**A table of Debye temperature, formation energy, density and lattice parameter a for crystals of space group P4/m**

The table below lists 7 crystals of space group P4/m with their Debye temperature, formation energy, density and lattice parameter a, all of them calculated with PET-MAD-S 1.6 in UPET.

| crystal | elastic Debye temperature (K) | formation energy (eV/atom) | density (g/cm³) | a (Å) |
|---|---|---|---|---|
| LuYP4C4 | 357.6 | 0.23 | 4.577 | 6.73 |
| LaYB4C4 | 656.3 | −0.56 | 4.813 | 5.36 |
| LuYB4C4 | 636.7 | −0.56 | 5.882 | 5.33 |
| Na2CuSbI6 | 123.8 | −0.77 | 4.508 | 7.88 |
| HfTi5Si4 | 537.6 | −0.81 | 5.620 | 6.75 |
| Hf5TiSi4 | 389.6 | −0.85 | 9.980 | 6.88 |
| Cs2GePbI6 | 123.8 | −1.19 | 4.736 | 8.53 |

If you split the table, the 3 crystals that contain carbon come to a mean Debye temperature of 550.2 K, and the rest to 293.7 K. If you sort by Debye temperature, the lattice parameters a tend to drop as you go, so a higher Debye temperature mostly goes with a smaller lattice parameter a. The tendency does not hold for every pair. LaYB4C4 has the higher Debye temperature (656.3 K against 636.7 K for LuYB4C4), yet its lattice parameter a of 5.36 Å is larger than that of LuYB4C4, at 5.33 Å.